Notes on mean nearest-neighbour distance and surface energy of films that contain oxygen

For 16 films that contain oxygen I calculated the mean nearest-neighbour distance and surface energy with PET-OMat-S, using UPET 0.3.1. The results are in the table.

<table>
<tr><th>crystal</th><th>crystal structure</th><th>film</th><th>mean nearest-neighbour distance (Å)</th><th>surface energy (J/m²)</th></tr>
<tr><td>SiO2(100)</td><td>P4_2/mnm</td><td>10.6 Å</td><td>1.75</td><td>1.000</td></tr>
<tr><td>LiMnAsO4(100)</td><td>I-4</td><td>7.5 Å</td><td>1.79</td><td>0.568</td></tr>
<tr><td>VO2(001)</td><td>rutile</td><td>5.6 Å</td><td>1.84</td><td>1.226</td></tr>
<tr><td>TiWO5(100)</td><td>Pmn2_1</td><td>9.5 Å</td><td>1.84</td><td>0.706</td></tr>
<tr><td>LiNiO2(100)</td><td>C2/m</td><td>4.7 Å</td><td>1.85</td><td>1.117</td></tr>
<tr><td>TeO2(001)</td><td>P2_12_12_1</td><td>13.2 Å</td><td>1.89</td><td>0.449</td></tr>
<tr><td>GeO2(001)</td><td>I4_1/amd</td><td>13.7 Å</td><td>1.90</td><td>1.679</td></tr>
<tr><td>VSnO4(100)</td><td>Cmmm</td><td>6.5 Å</td><td>1.91</td><td>0.775</td></tr>
<tr><td>CdTiO3(10-11)</td><td>R-3</td><td>8.7 Å</td><td>1.93</td><td>0.902</td></tr>
<tr><td>TaCrO4(100)</td><td>Cmmm</td><td>9.8 Å</td><td>1.93</td><td>1.997</td></tr>
<tr><td>Zr3VO8(001)</td><td>Immm</td><td>6.8 Å</td><td>1.97</td><td>0.513</td></tr>
<tr><td>Na2LiNi3O6(001)</td><td>P-1</td><td>6.2 Å</td><td>2.01</td><td>0.518</td></tr>
<tr><td>CaSc2ZrO6(010)</td><td>P2_1/c</td><td>7.7 Å</td><td>2.03</td><td>0.735</td></tr>
<tr><td>AgBiO2(010)</td><td>C2/m</td><td>5.3 Å</td><td>2.08</td><td>0.421</td></tr>
<tr><td>MnO(110)</td><td>rock salt</td><td>6.3 Å</td><td>2.11</td><td>1.315</td></tr>
<tr><td>MgCd2O3(10-10)</td><td>P-3m1</td><td>8.4 Å</td><td>2.14</td><td>1.643</td></tr>
</table>

Of all entries, MgCd2O3(10-10) comes out with the largest mean nearest-neighbour distance (2.14 Å). The smallest mean nearest-neighbour distance is that of SiO2(100), at 1.75 Å. In this set, knowing the surface energy of a crystal tells me little about its mean nearest-neighbour distance.